None of the values below were measured. The electron affinity and minimum direct gap of these 8 films with (110) faces were calculated with PBE+D3(BJ) in Quantum ESPRESSO. These values rest on structures that had already been relaxed with a different method, PBEsol.

| crystal | crystal structure | film | electron affinity (eV) | minimum direct gap (eV) |
|---|---|---|---|---|
| CsI(110) | rock salt | 8.1 Å | 1.68 | 3.3 |
| RbCl(110) | CsCl type | 11.0 Å | 1.16 | 4.3 |
| InSb(110) | zinc blende | 13.9 Å | 3.92 | 0.6 |
| CdSe(110) | zinc blende | 10.7 Å | 4.35 | 1.3 |
| BaS(110) | rock salt | 20.2 Å | 2.14 | 1.7 |
| AgCl(110) | – | 10 Å, Ag at the surface | 4.52 | 1.0 |
| RbH(110) | rock salt | 6.3 Å | 1.13 | 2.2 |
| GaN(110) | zinc blende | 11.1 Å | 4.15 | 1.6 |

RbCl(110) tops the list for minimum direct gap with 4.3 eV, while InSb(110) comes last with 0.6 eV. By and large, the larger the minimum direct gap, the smaller the electron affinity. The tendency has exceptions, among them CdSe(110) and InSb(110). Although the minimum direct gap of CdSe(110) is larger, at 1.3 eV against 0.6 eV, its electron affinity is larger: 4.35 eV against 3.92 eV.